### A computational survey of net spin moments per atom in crystals that contain selenium

This table collects LDA results for the net spin moments per atom of 6 crystals that contain selenium. I performed the calculations with Quantum ESPRESSO 7.5. The structures used here had been relaxed beforehand with rev-vdW-DF2, a different method. The mean atomic mass in the table is not a result of the calculations but follows directly from each formula.

```
crystal	mean atomic mass (u)	net moment per atom (μB)
VSn3SeS7 (P3m1)	59.2	0.087
VCuTeSe (Pmm2)	80.3	0.000
MnCuTeSe (Pmm2)	81.3	0.011
FeCuTeSe (Pmm2)	81.5	0.000
VMoTe2Se2 (P3m1)	93.3	0.113
ReWTeSe3 (P3m1)	122.4	0.001
```

Among the crystals, 3 contain copper. Their mean net spin moment per atom is 0.004 μB, compared with 0.067 μB for the others. In these data, knowing the net spin moment per atom of a crystal says little about its mean atomic mass.